**Table of net spin moment per atom and mean nearest-neighbour distance for crystals that contain nitrogen**

Calculations with optB88-vdW in SIESTA gave net spin moment per atom and mean nearest-neighbour distance for 6 crystals that contain nitrogen, as tabulated below.

```
crystal           net moment per atom (μB)  mean nearest-neighbour distance (Å)
CrMoN2 (R-3m)                         0.69                               2.1003
Mn3SnN (P-4m2)                        0.00                               2.1364
TiTaN2O (Fmmm)                        0.20                               2.0359
HfTiCr2N4 (P2/m)                      0.51                               2.1159
ScV2IN2 (P-6m2)                       0.16                               2.1733
Zr5VN6 (C2/m)                         0.14                               2.2437
```

Net spin moment per atom generally runs against mean nearest-neighbour distance: crystals whose mean nearest-neighbour distance is larger mostly have a smaller net spin moment per atom. Compare CrMoN2 and TiTaN2O: CrMoN2 has the larger mean nearest-neighbour distance (2.1003 Å, 2.0359 Å), yet its net spin moment per atom of 0.69 μB is larger than that of TiTaN2O, 0.20 μB. CrMoN2 has the largest net spin moment per atom, 0.69 μB, and Mn3SnN the smallest, 0.00 μB.